The data set covers 14 magnesium vacancies. For each of them it gives the defect formation energy, maximum shift of a host atom and outward shift of the neighbours, calculated with PET-OMat-S using UPET.

| crystal | crystal structure | defect | defect formation energy (eV) | max. shift of a host atom (Å) | mean outward shift of neighbours (Å) |
|---|---|---|---|---|---|
| BaMg2 | P6_3/mmc | Mg vacancy (6-fold site), cell of 35 atoms | 0.54 | 0.0 | 0.02 |
| MgSc | R-3m | Mg vacancy, cell of 31 atoms | 1.39 | 0.0 | -0.02 |
| Mg2AsI | P3m1 | Mg vacancy (4-fold site), −0.75% biaxial strain in the (0001) plane, cell of 35 atoms | 1.44 | 0.5 | 0.51 |
| Y2Mg | R32 | Mg vacancy, cell of 23 atoms | 1.46 | 0.1 | 0.02 |
| MgCd2AsP | P3m1 | Mg vacancy, cell of 29 atoms | 1.75 | 0.2 | 0.10 |
| MgNi3C | Pm-3m | Mg vacancy, cell of 34 atoms | 2.10 | 0.0 | -0.03 |
| SrMgSe2 | R-3m | Mg vacancy, −1.5% biaxial strain in the (0001) plane, cell of 27 atoms | 4.55 | 0.1 | 0.10 |
| Mg3Zn5S8 | Pm | Mg vacancy (site 3 of 3), cell of 31 atoms | 5.28 | 0.2 | 0.01 |
| MgCl2 | P4_2/mnm | Mg vacancy, −1% biaxial strain in the (001) plane, cell of 23 atoms | 7.67 | 0.1 | 0.07 |
| MgO | rock salt | Mg vacancy, cell of 53 atoms | 7.84 | 0.1 | 0.13 |
| MgZnO2 | P3m1 | Mg vacancy, +2% biaxial strain in the (0001) plane, cell of 35 atoms | 8.10 | 0.4 | 0.24 |
| Mg2SiGeO6 | R3 | Mg vacancy (site 2 of 2), cell of 39 atoms | 8.14 | 0.1 | 0.08 |
| MgCu2O4 | I4_1/a | Mg vacancy, cell of 27 atoms | 8.22 | 0.2 | 0.15 |
| MgZnGeO4 | I2_12_12_1 | Mg vacancy, cell of 27 atoms | 8.80 | 0.2 | 0.12 |

Of all entries, the Mg vacancy in Mg2AsI has the largest outward shift of the neighbours (0.51 Å) and the Mg vacancy in MgNi3C the smallest (-0.03 Å). Across the table, a larger outward shift of the neighbours is mostly found in crystals whose maximum shift of a host atom is larger. For the Mg vacancy in Mg3Zn5S8 and the Mg vacancy in SrMgSe2 the tendency is reversed: maximum shift of a host atom 0.2 Å against 0.1 Å, outward shift of the neighbours 0.01 Å against 0.10 Å, so the Mg vacancy in Mg3Zn5S8 has the larger maximum shift of a host atom but the smaller outward shift of the neighbours.